## Computed net spin moment per atom and band gap in a set of films that contain oxygen

Listed here are 6 films that contain oxygen together with their net spin moment per atom and band gap. The values were computed with r2SCAN+rVV10 in the unnamed code. The crystal structures had been relaxed beforehand with a different method, PBEsol.

```
crystal        crystal structure   film  net moment per atom (μB)  band gap (eV)
TiNbO4(100)                I-4m2  5.9 Å                     0.041            0.0
TiVO4(100)               P-42_1m  9.1 Å                     0.167            0.3
VO2(100)                P4_2/mnm  6.8 Å                     0.333            0.0
TaCrO4(100)               Pmn2_1  9.1 Å                     0.500            1.0
CaFeSO(11-20)             P6_3mc  7.5 Å                     1.000            0.6
Fe2O3(0001)                 R-3c  6.6 Å                     1.255            0.0
```

Within this set, the net spin moment per atom gives no clear indication of the band gap. Among these crystals the net spin moment per atom is largest for Fe2O3(0001) (1.255 μB) and smallest for TiNbO4(100) (0.041 μB).